Tabulated formation energy, Young's modulus and volume per atom of crystals that contain niobium

For 13 crystals that contain niobium, the formation energy, Young's modulus and volume per atom were calculated with PET-OMat-S in UPET 0.3.1. The values are collected in the following table.

```
crystal     structure  formation energy (eV/atom)  Young's modulus (GPa)  volume per atom (Å³)
Hf3Nb3C2N4         Cm                       -1.23                 368.15                11.562
NbVP2            Imm2                       -0.87                 260.06                14.782
Nb2Mo2SeS5         Pm                       -0.85                 128.75                17.820
TaNbCN            P-6                       -0.70                 386.68                11.975
TiNb5CrWC4         Pm                       -0.41                 267.92                13.360
NbWSi4           C2/m                       -0.39                 348.11                14.246
Nb6AlPt         P-4m2                       -0.31                 172.77                17.655
NbAlNiCu         P4mm                       -0.28                 176.91                13.611
Nb3Al7Ru2        Fmmm                       -0.26                 106.26                15.806
NbCo4Ir2W        Amm2                       -0.25                 354.98                13.018
TaNbW2Mo4        R-3m                       -0.11                 273.33                16.386
Ta2Nb2WSi5       R-3m                        0.01                 131.48                16.926
Nb4Bi2SbAs         Pc                        0.02                 135.38                21.632
```

For most pairs of crystals, the one with the higher Young's modulus has the smaller volume per atom. The comparison of Nb6AlPt with Nb3Al7Ru2 departs from the trend: the Young's modulus is 172.77 GPa for Nb6AlPt and 106.26 GPa for Nb3Al7Ru2, but the volume per atom is 17.655 Å³ and 15.806 Å³, so Nb6AlPt has the larger value. A further exception is TaNbW2Mo4 against NbAlNiCu: its Young's modulus is higher (273.33 GPa against 176.91 GPa), yet its volume per atom is larger (16.386 Å³ against 13.611 Å³). The 3 crystals that contain carbon have a mean volume per atom of 12.299 Å³, while the others average 16.188 Å³.